# Computed surface energy and minimum direct gap for films with (11-20) faces

The table lists surface energy and minimum direct gap for 10 films with (11-20) faces. We compute all values with rev-vdW-DF2 in CP2K 2026.2.

| crystal | crystal structure | film | surface energy (J/m²) | minimum direct gap (eV) |
|---|---|---|---|---|
| LaYO3(11-20) | P3m1 | 7.6 Å | 1.31 | 2.848 |
| AlGaAsN(11-20) | P3m1 | 3.6 Å | 0.27 | 2.149 |
| CdZnS2(11-20) | P3m1 | 5.9 Å | 0.48 | 2.101 |
| CdHgS2(11-20) | P3m1 | 4.1 Å | 0.34 | 1.822 |
| ZnCdTe2(11-20) | P3m1 | 8.8 Å | 0.27 | 1.721 |
| Pb2SeS(11-20) | R-3m | 8.6 Å | 0.43 | 1.285 |
| GeSnTeSe(11-20) | R3m | 6.3 Å | 0.49 | 0.914 |
| PdTeSe(11-20) | P3m1 | 3.9 Å | 0.66 | 0.686 |
| Al2CS(11-20) | R-3m | 6.4 Å | 1.67 | 0.622 |
| InBSbN(11-20) | P3m1 | 3.6 Å | 0.35 | 0.473 |

The minimum direct gap spans from 0.473 eV for InBSbN(11-20) to 2.848 eV for LaYO3(11-20). We find no clear link between the minimum direct gap and the surface energy for these crystals. Among these crystals, 3 contain selenium. Their minimum direct gap averages 0.962 eV, while the rest average 1.677 eV.